# Calculated volume per atom and density of crystals of space group P2/m

This table lists the volume per atom and density of 12 crystals of space group P2/m, calculated with EAM in LAMMPS 22 Jul 2025. The mean atomic mass column comes straight from the chemical formula, not from the calculations.

| crystal | volume per atom (Å³) | density (g/cm³) | mean atomic mass (u) |
|---|---|---|---|
| TaW5 | 16.1 | 18.860 | 183 |
| WMo | 15.8 | 14.704 | 140 |
| AlAg5 | 16.9 | 9.263 | 94 |
| Fe3Ni4Pd3Pt2 | 12.6 | 12.184 | 93 |
| CoNiPd2 | 13.2 | 10.390 | 83 |
| FeNiPd2 | 13.2 | 10.258 | 82 |
| Co3Cu5 | 11.5 | 8.896 | 62 |
| FeCo2Ni | 11.2 | 8.649 | 58 |
| Fe3CoNi8 | 11.1 | 8.665 | 58 |
| FeNi | 11.3 | 8.423 | 57 |
| Al6CoNi5 | 11.4 | 6.232 | 43 |
| MgAl | 19.2 | 2.216 | 26 |

At 18.860 g/cm³, the density of TaW5 is the highest density here. The lowest density is that of MgAl, at 2.216 g/cm³. There is a general tendency here: the mean atomic mass is mostly higher where the density is higher. Not every pair fits. The density of CoNiPd2 is higher than that of AlAg5 (10.390 g/cm³ against 9.263 g/cm³), and still the mean atomic mass of CoNiPd2 is lower (83 u against 94 u). Why is AlAg5 less dense than CoNiPd2 when its atoms are heavier? Its volume per atom is 16.9 Å³, against 13.2 Å³ for CoNiPd2. Density is mean atomic mass divided by that volume, so the larger volume decides it.